## Point defects in crystals that contain cobalt: calculated density of states near the Fermi level and maximum atomic spin moment

For 11 point defects in crystals that contain cobalt, we calculated the density of states near the Fermi level and maximum atomic spin moment with PBEsol, using the unnamed plane-wave code, and the results are collected in the table below.

| crystal | crystal structure | defect | DOS within 0.4 eV of the Fermi level (states/eV per atom) | max. spin moment of an atom (μB) |
|---|---|---|---|---|
| Co3Ru2Si5 | P4/mmm | Si vacancy (site 1 of 3), cell of 39 atoms | 0.521 | 0.08 |
| Al6Co3NiRu2 | Pmmm | Al-on-Co antisite (site 1 of 2), cell of 24 atoms | 0.430 | 0.13 |
| Sc5Co4Ni | P4/mmm | Ru-doped, cell of 40 atoms | 0.557 | 0.48 |
| TaAlCo2 | Heusler | far pair of Ir dopants, cell of 32 atoms | 0.634 | 0.99 |
| Co3Ag3Sb2 | P4mm | Sb vacancy (13-fold site), cell of 31 atoms | 0.941 | 1.64 |
| Co | fcc | middle pair of Pb dopants, cell of 27 atoms | 1.050 | 1.71 |
| CoAg | R-3m | Co-on-Ag antisite, cell of 32 atoms | 1.145 | 1.79 |
| CoCuPt2 | Pmmm | Cu vacancy, cell of 31 atoms | 0.977 | 2.06 |
| Co5Ni4 | I4/mmm | Fe-doped, cell of 27 atoms | 1.101 | 2.56 |
| FeCoNi6 | P4/mmm | Co-on-Ni antisite (next to 4 Fe and 8 Ni), cell of 32 atoms | 1.131 | 2.77 |
| ZrTiCoSi2 | I-4m2 | Mn-doped, cell of 25 atoms | 0.803 | 3.77 |

The density of states near the Fermi level ranges from 0.430 states/eV per atom for the Al-on-Co antisite in Al6Co3NiRu2 up to 1.145 states/eV per atom for the Co-on-Ag antisite in CoAg. As a rule, though not without exceptions, a higher density of states near the Fermi level goes along with a larger maximum atomic spin moment in this set. An exception is the Co-on-Ag antisite in CoAg: its density of states near the Fermi level is higher than that of Mn-doped ZrTiCoSi2 (1.145 states/eV per atom against 0.803 states/eV per atom), yet its maximum atomic spin moment is smaller (1.79 μB against 3.77 μB).